Using VASP 6.6.1 at the r2SCAN level, we obtained the band gap and formation energy of 7 crystals of space group P-43m that contain silicon, as listed below.

```json
[
  {"crystal": "SiGeC4N8", "band gap (eV)": 5.0, "formation energy (eV/atom)": -0.0418},
  {"crystal": "Mg3Cd5Si4", "band gap (eV)": 0.0, "formation energy (eV/atom)": 0.0370},
  {"crystal": "Si3As4", "band gap (eV)": 0.7, "formation energy (eV/atom)": -0.0526},
  {"crystal": "Si3P4", "band gap (eV)": 0.6, "formation energy (eV/atom)": -0.1390},
  {"crystal": "Si3Sb4", "band gap (eV)": 0.0, "formation energy (eV/atom)": 0.2032},
  {"crystal": "Si3Bi4", "band gap (eV)": 0.3, "formation energy (eV/atom)": 0.3095},
  {"crystal": "TaSi3Ge4", "band gap (eV)": 0.0, "formation energy (eV/atom)": 0.4084}
]
```

For Si3P4 0.6 eV, Si3As4 0.7 eV, Si3Sb4 0.0 eV, Si3Bi4 0.3 eV, the steps down the group change the band gap in both directions. Crystals with a higher formation energy tend to have a smaller band gap. For SiGeC4N8 and Si3P4, the trend does not hold: the formation energy is −0.0418 eV/atom for SiGeC4N8 and −0.1390 eV/atom for Si3P4, whereas the band gap is 5.0 eV and 0.6 eV, respectively, so the band gap of SiGeC4N8 is larger. A further exception is Si3Bi4 compared with Mg3Cd5Si4: its formation energy is higher (0.3095 eV/atom against 0.0370 eV/atom), yet its band gap is larger (0.3 eV against 0.0 eV).